Calculated density, transverse speed of sound and Poisson's ratio of crystals of space group Pmc2_1 that contain germanium

In this section I turn to 7 crystals of space group Pmc2_1 that contain germanium. Their density, transverse speed of sound and Poisson's ratio, as listed below, come from calculations with PET-OMAD-S that I carried out in UPET 0.3.1.

| crystal | density (g/cm³) | transverse speed of sound (km/s) | Poisson's ratio |
|---|---|---|---|
| SiGeSn2N4 | 6.20 | 3.584 | 0.237 |
| Zr2WMoSi4Ge4 | 7.77 | 3.407 | 0.251 |
| Pd2SiGe | 8.58 | 2.482 | 0.339 |
| PdRuGe2 | 9.74 | 2.799 | 0.299 |
| PdPtSiGe | 10.89 | 2.215 | 0.348 |
| PdPtGe2 | 11.60 | 2.089 | 0.344 |
| Pt4Si3Ge | 12.81 | 2.172 | 0.349 |

There is a tendency, though not a strict one, for the Poisson's ratio to increase with the density. A counterexample: PdRuGe2 (density 9.74 g/cm³, Poisson's ratio 0.299) and Pd2SiGe (density 8.58 g/cm³, Poisson's ratio 0.339). The density of PdRuGe2 is higher, yet its Poisson's ratio is lower. The mean Poisson's ratio is 0.347 for the 3 crystals that contain platinum and 0.281 for all the others.